## Defect formation energy, maximum gap near the Fermi level and outward shift of the neighbours across point defects in crystals that contain silicon

Listed are 7 point defects in crystals that contain silicon with their defect formation energy, maximum gap near the Fermi level and outward shift of the neighbours, as calculated with PBE in CP2K.

```
crystal,crystal structure,defect,defect formation energy (eV),max. gap near the Fermi level (eV),mean outward shift of neighbours (Å)
SnSiO4,C222_1,"Si-on-Sn antisite, cell of 24 atoms",-4.47,3.16,-0.332
SiGe,Cm,"Ge-on-Si antisite (site 1 of 5), cell of 30 atoms",-0.04,0.55,0.047
Si5Sn3,P-43m,"Sn-on-Si antisite (next to 1 Si and 3 Sn), cell of 32 atoms",0.36,0.33,0.165
Si3Pb2C5,C2,"C vacancy (site 3 of 3), cell of 29 atoms",1.12,0.66,0.167
Si13Ge3,Cm,"Si vacancy (site 11 of 13), cell of 31 atoms",2.81,0.29,0.190
SrSiN2,P2_1/c,"Sr vacancy, cell of 31 atoms",5.21,3.02,0.137
SiGeO4,I-4,"Si vacancy, cell of 29 atoms",11.72,3.02,-0.205
```

In most cases, the maximum gap near the Fermi level decreases as the outward shift of the neighbours increases. An exception: the outward shift of the neighbours of the C vacancy in Si3Pb2C5 is larger than that of the Ge-on-Si antisite in SiGe (0.167 Å against 0.047 Å), whereas its maximum gap near the Fermi level is larger (0.66 eV against 0.55 eV). The Si vacancy in Si13Ge3 has the largest outward shift of the neighbours in the table, 0.190 Å. The smallest outward shift of the neighbours, -0.332 Å, belongs to the Si-on-Sn antisite in SnSiO4. The defects carry no charge, and atoms added or removed are taken from or given to the pure elements.